Computed electron affinity, minimum direct gap and ionisation energy of selected films that contain barium

The table below lists the electron affinity, minimum direct gap and ionisation energy of 6 films that contain barium. All values were calculated with SCAN in VASP 6.6.1. The geometries entering these calculations come from a prior relaxation with r2SCAN.

```
crystal         crystal structure    film  electron affinity (eV)  minimum direct gap (eV)  ionisation energy (eV)
Ba2SnPbO6(100)               I4/m  11.8 Å                    5.69                     0.58                   6.165
BaTeO3(001)                P2_1/m  20.3 Å                    2.27                     3.08                   5.300
BaSe(110)               rock salt  13.9 Å                    1.97                     2.17                   4.029
BaAgAs(11-20)            P6_3/mmc  11.4 Å                    3.33                     0.19                   3.518
BaO(001)                rock salt  11.0 Å                    0.72                     2.62                   3.187
Ba2PCl(11-20)                R-3m   9.2 Å                    1.53                     1.52                   3.026
```

- Of all entries, Ba2SnPbO6(100) shows the highest ionisation energy, at 6.165 eV, while Ba2PCl(11-20) shows the lowest ionisation energy, at 3.026 eV.
- In most cases, a higher ionisation energy goes together with a larger electron affinity.
- BaTeO3(001) is an exception to this trend: its ionisation energy is higher than that of BaAgAs(11-20) (5.300 eV against 3.518 eV), yet its electron affinity is smaller (2.27 eV against 3.33 eV).
- Averaged over the 3 crystals that contain oxygen, the ionisation energy is 4.884 eV. For the others, the mean is 3.524 eV.